Using GPAW 26.7.0 at the PBE+D3 level, we obtain the minimum direct gap and electron affinity for 11 films with (11-20) faces that contain phosphorus. The table below summarizes them. A relaxation with PBE precedes these calculations and fixes the crystal structures.

\begin{tabular}{lrrrr}
\hline
crystal & crystal structure & film & minimum direct gap (eV) & electron affinity (eV) \\
\hline
Ga2PN(11-20) & – & 8 Å, N at the surface & 0.8 & 4.31 \\
In3SbAsP(11-20) & P3m1 & 8.9 Å & 0.9 & 3.85 \\
InBSbP(11-20) & P3m1 & 7.9 Å & 1.0 & 3.92 \\
AlGaSbP(11-20) & R3m & 8.3 Å & 1.2 & 4.06 \\
Hg2PBr(11-20) & R3m & 8.7 Å & 1.3 & 4.09 \\
Ga2SbP(11-20) & – & 8 Å, Sb at the surface & 1.5 & 3.49 \\
AlInSbP(11-20) & P3m1 & 4.3 Å & 1.7 & 3.54 \\
GaInAsP(11-20) & P3m1 & 4.1 Å & 1.9 & 3.65 \\
Ga2AsP(11-20) & – & 8 Å, As at the surface & 1.9 & 3.57 \\
GaP(11-20) & – & 8 Å, P at the surface & 2.0 & 3.69 \\
Al2PN(11-20) & P3m1 & 3.5 Å & 2.7 & 3.07 \\
\hline
\end{tabular}

As a rule, though not without exception, the crystals with the larger minimum direct gap show the smaller electron affinity. GaP(11-20) and Ga2SbP(11-20) depart from the trend. With a minimum direct gap of 2.0 eV, GaP(11-20) exceeds Ga2SbP(11-20) (1.5 eV), yet the electron affinity of GaP(11-20), 3.69 eV, is larger than that of Ga2SbP(11-20), 3.49 eV. The electron affinity spans a range from 3.07 eV for Al2PN(11-20) to 4.31 eV for Ga2PN(11-20).